Volume per atom and formation energy for crystals of space group P6_3/mmc, as calculated

Calculations with PBE in Quantum ESPRESSO 7.5 give the volume per atom and formation energy for the 12 crystals of space group P6_3/mmc in the table below. Note the difference in origin: the mean atomic mass follows from the formula, while the other values were calculated.

| crystal | volume per atom (Å³) | formation energy (eV/atom) | mean atomic mass (u) |
|---|---|---|---|
| CaCuP | 18.61 | -0.882 | 44.9 |
| GaInO3 | 11.94 | -1.700 | 46.5 |
| Hf2Al3C4 | 11.88 | -0.542 | 54.0 |
| Zr2Al3C4 | 12.09 | -0.533 | 34.6 |
| Ti2Al3C4 | 10.88 | -0.440 | 25.0 |
| TiMn2 | 12.68 | -0.296 | 52.6 |
| LuN | 15.52 | -1.805 | 94.5 |
| BaZrS3 | 25.90 | -1.794 | 64.9 |
| TiCuAs | 15.19 | -0.345 | 62.1 |
| LiIn2Cu3 | 18.67 | 0.064 | 71.2 |
| CsHgSb | 42.23 | -0.392 | 151.8 |
| PdSb | 25.39 | -0.150 | 114.1 |

The volume per atom is largest for CsHgSb, at 42.23 Å³, and smallest for Ti2Al3C4, at 10.88 Å³. Crystals with a larger volume per atom mostly have a higher mean atomic mass as well. CaCuP and Hf2Al3C4 go against this. Although CaCuP has the larger volume per atom of the two (18.61 Å³ and 11.88 Å³), its mean atomic mass of 44.9 u is lower than the 54.0 u of Hf2Al3C4. Compare also BaZrS3 with LuN: with 25.90 Å³ against 15.52 Å³, the volume per atom of BaZrS3 is larger, and still the mean atomic mass of BaZrS3 is lower, at 64.9 u against 94.5 u for LuN.